Sheets that contain antimony, with mean nearest-neighbour distance and layer spacing

This table holds calculated mean nearest-neighbour distance and layer spacing for 9 sheets that contain antimony. The method is PBE+D3(BJ), and the program is Quantum ESPRESSO 7.5.

```
crystal,form,mean nearest-neighbour distance (Å),layer spacing (Å)
LiSbSe2,2 layers,2.68,11.627
Sb2Te3,"parallel, Te over Te",3.02,11.133
BiSbTe3,"parallel, Te over Sb",3.05,10.437
BiSb3Te6,2 layers,3.02,10.017
Sb2Te2Se,"turned 180°, Te over Sb",2.95,9.984
BiSbTe2Se,2 layers,3.01,9.884
BiSbTe2S,3 layers,2.96,9.735
InSbTe2S,2 layers,2.85,9.409
BiSbI6,2 layers,3.04,6.882
```

The mean nearest-neighbour distance ranges from 2.68 Å for LiSbSe2 up to 3.05 Å for BiSbTe3. The layer spacing and the mean nearest-neighbour distance vary here without any clear connection.